This entry collects defect formation energy, outward shift of the neighbours and maximum shift of a host atom for 14 point defects in crystals that contain gallium. The values come from PET-OMat-S calculations carried out in UPET 0.3.1.

```
crystal     crystal structure                                                                                         defect  defect formation energy (eV)  mean outward shift of neighbours (Å)  max. shift of a host atom (Å)
Ga2InN3                    Cm                                                     Ga vacancy (site 1 of 4), cell of 23 atoms                          7.14                                   0.2                          0.255
GaAl3N4                  P3m1                           Ga vacancy, +3% biaxial strain in the (0001) plane, cell of 31 atoms                          6.97                                   0.2                          0.200
Ga3AlAs4                P-43m                                                            Ga-on-Al antisite, cell of 64 atoms                          0.29                                   0.0                          0.009
Ga3AsP2                    Cm                                              Ga-on-As antisite (site 1 of 2), cell of 36 atoms                          2.06                                   0.0                          0.087
YGa5Co                 P4/mmm                                                                   Co vacancy, cell of 27 atoms                          1.61                                  -0.1                          0.058
GaBO3                    R-3c                                                             B-on-Ga antisite, cell of 40 atoms                          1.28                                  -0.1                          0.228
AlGaIn2N4                P3m1                                              Al-on-Ga antisite (site 1 of 2), cell of 48 atoms                         -1.71                                  -0.1                          0.064
GaInSbAs                 Pmm2                                                            As-on-Sb antisite, cell of 32 atoms                         -0.31                                  -0.1                          0.139
Zn2Al3GaO8                 Cm                                              Al-on-Zn antisite (site 2 of 2), cell of 28 atoms                         -2.17                                  -0.2                          0.262
AlGa2As3                 P3m1                                                     Ga vacancy (site 1 of 4), cell of 35 atoms                          3.01                                  -0.2                          0.286
AlGaAsN                  P3m1                                           As vacancy (next to 1 Al and 3 Ga), cell of 31 atoms                          0.95                                  -0.2                          0.322
GaSb              zinc blende                                                                   Sb vacancy, cell of 31 atoms                          2.68                                  -0.3                          0.285
GaIn4As2P3                 Cm                                            In vacancy (next to 3 As and 1 P), cell of 29 atoms                          3.25                                  -0.3                          0.364
GaCuS2                   P3m1  S vacancy (next to 3 Cu and 1 Ga), −4.5% biaxial strain in the (0001) plane, cell of 35 atoms                          0.44                                  -0.7                          0.831
```

Of the crystals listed, the S vacancy in GaCuS2 has the largest maximum shift of a host atom (0.831 Å) and the Ga-on-Al antisite in Ga3AlAs4 the smallest (0.009 Å). Crystals with a larger maximum shift of a host atom generally have a smaller outward shift of the neighbours, though not without exception. The Ga vacancy in Ga2InN3 and the Co vacancy in YGa5Co run against this trend. The maximum shift of a host atom of the Ga vacancy in Ga2InN3 is larger (0.255 Å versus 0.058 Å), while its outward shift of the neighbours is larger (0.2 Å versus -0.1 Å).